## Calculated densities of states near the Fermi level of crystals that contain tantalum

I've put the densities of states near the Fermi level of 10 crystals that contain tantalum into the table below. The figures come from LDA calculations run in GPAW 26.7.0. The crystal structures themselves come from an earlier relaxation with rev-vdW-DF2. I worked out the mean atomic mass from each formula, so it isn't a product of the calculations.

```
crystal     structure  mean atomic mass (u)  DOS within 0.2 eV of the Fermi level (states/eV per atom)
HfTaTe4          P2/m                144.97                                                       0.51
TaMoTe4            Pm                131.22                                                       0.59
TaTeSe          P-6m2                129.17                                                       1.04
TaCrTe4         P-6m2                123.89                                                       0.86
Ta2Ge2SnC        P3m1                106.31                                                       0.53
TaWSe3S          P3m1                105.63                                                       0.45
TaMoSe4            Pm                 98.80                                                       0.55
TaGeSnC          P3m1                 96.08                                                       0.51
TaSi4Ge2C3       P3m1                 47.46                                                       0.38
TaSi2C3          P3m1                 45.53                                                       0.34
```

If you compare two crystals, the one with the higher mean atomic mass usually has the higher density of states near the Fermi level as well. Take HfTaTe4 and TaCrTe4, which do not fit: the mean atomic mass of HfTaTe4 is higher (144.97 u, against 123.89 u for TaCrTe4), whilst its density of states near the Fermi level is lower (0.51 states/eV per atom, against 0.86 states/eV per atom). The mean density of states near the Fermi level is 0.75 states/eV per atom for the 4 crystals that contain tellurium and 0.46 states/eV per atom for all the others. TaMoTe4 and TaTeSe have almost the same mean atomic mass (131.22 u and 129.17 u), but their density of states near the Fermi level differs clearly (0.59 states/eV per atom against 1.04 states/eV per atom).